For 19 crystals that contain arsenic, the volume per atom, transverse speed of sound and Poisson's ratio were calculated with PBEsol. The calculations were run in the unnamed plane-wave code, and the results are collected in the table.

| crystal | structure | volume per atom (Å³) | transverse speed of sound (km/s) | Poisson's ratio |
|---|---|---|---|---|
| Al2Ga4AsP5 | Pmm2 | 20.6 | 3.60 | 0.254 |
| ScAs | rock salt | 19.8 | 3.37 | 0.245 |
| Al2Ga4As3P3 | P1 | 21.4 | 3.31 | 0.253 |
| Ga4SbAsP2 | I-4 | 22.6 | 2.98 | 0.243 |
| Al4Ga2Sb3AsP2 | Pm | 24.8 | 2.92 | 0.265 |
| GaInAsP | Pmm2 | 24.0 | 2.69 | 0.272 |
| Al2GaInSbAs3 | Cm | 25.6 | 2.63 | 0.271 |
| Al2In3As5 | Imm2 | 25.8 | 2.51 | 0.284 |
| Ga3InAs2N2 | P3m1 | 17.6 | 2.51 | 0.314 |
| Th3ScAs4 | Pm-3m | 25.3 | 2.42 | 0.291 |
| Cd2Ge2As3P | C2 | 24.2 | 2.39 | 0.292 |
| Ba2Mn2As2O | P6_3/mmc | 23.0 | 2.37 | 0.257 |
| In2AsP | Pmn2_1 | 26.7 | 2.32 | 0.297 |
| Th4As3P | Im-3m | 22.9 | 2.11 | 0.308 |
| ZnInAsTe | R3m | 28.1 | 2.09 | 0.297 |
| GaIn4Sb3As2 | Cm | 30.7 | 2.05 | 0.289 |
| MgPbAsP | I2_12_12_1 | 27.5 | 1.97 | 0.322 |
| GaIn3BiAs3 | Amm2 | 29.1 | 1.85 | 0.315 |
| Mn2FeAs6C6 | P-31m | 19.5 | 1.18 | 0.401 |

The transverse speed of sound of Al2Ga4AsP5, 3.60 km/s, is the highest value in the table. At the other end, 1.18 km/s is obtained for Mn2FeAs6C6. Crystals with a higher Poisson's ratio tend to have a lower transverse speed of sound.

This does not hold for every pair. Ga3InAs2N2 has a higher Poisson's ratio than GaIn4Sb3As2 (0.314 against 0.289), but a higher transverse speed of sound (2.51 km/s against 2.05 km/s). Another exception is given by Al2In3As5 and Ba2Mn2As2O. The higher Poisson's ratio is found for Al2In3As5 (0.284 against 0.257), but its transverse speed of sound of 2.51 km/s is higher than the 2.37 km/s of Ba2Mn2As2O. The Poisson's ratio of Al2Ga4AsP5, 0.254, is close to that of Ba2Mn2As2O, 0.257. The transverse speed of sound, however, is 3.60 km/s for Al2Ga4AsP5 and 2.37 km/s for Ba2Mn2As2O. The mean transverse speed of sound is 2.99 km/s for the 5 crystals that contain aluminium and 2.31 km/s for all others.